## Table of maximum zone-centre phonon frequency without LO shift and volume per atom for crystals of three elements

For 18 crystals of three elements I ran SevenNet-0 calculations in SevenNet to get the maximum zone-centre phonon frequency without LO shift and volume per atom. The values are in the table.

| crystal | structure | max. phonon at Γ, no LO shift (cm⁻¹) | volume per atom (Å³) |
|---|---|---|---|
| NbHN | Pmn2_1 | 1472.76 | 9.584 |
| Ti6CN5 | Cmmm | 576.19 | 9.681 |
| VMo7N8 | P3m1 | 654.27 | 10.108 |
| Mg6CdO7 | I4/mmm | 585.59 | 10.420 |
| Ta3W2N5 | P-6m2 | 617.81 | 10.674 |
| TaPO4 | Cmcm | 972.24 | 11.271 |
| Ta5NbN6 | P-6 | 606.57 | 11.598 |
| ZrNbN2 | P4/mmm | 366.95 | 11.780 |
| CdSnO3 | Cm | 606.78 | 13.048 |
| Sc2CO | P-6m2 | 509.99 | 14.511 |
| Sr2MoO4 | I4/mmm | 557.38 | 14.963 |
| V4CoRu | P4/mmm | 228.42 | 14.995 |
| Zn3Pt10Sn3 | Amm2 | 177.48 | 16.523 |
| AlGa3S6 | Cm | 358.69 | 19.594 |
| Si3SnO8 | P-4m2 | 1171.03 | 19.826 |
| LaGaCd | P-6m2 | 132.70 | 25.524 |
| Al2SbAs | P-4m2 | 315.68 | 26.549 |
| In3SbAs2 | Cm | 195.52 | 31.824 |

Of all rows, In3SbAs2 shows the largest volume per atom, at 31.824 Å³. The smallest volume per atom belongs to NbHN, at 9.584 Å³. Where the maximum zone-centre phonon frequency without LO shift is higher, the volume per atom is usually smaller. The rule is not strict. Compare Si3SnO8 and Ti6CN5. The maximum zone-centre phonon frequency without LO shift of Si3SnO8 is higher (1171.03 cm⁻¹ against 576.19 cm⁻¹), and still its volume per atom is larger (19.826 Å³ against 9.681 Å³).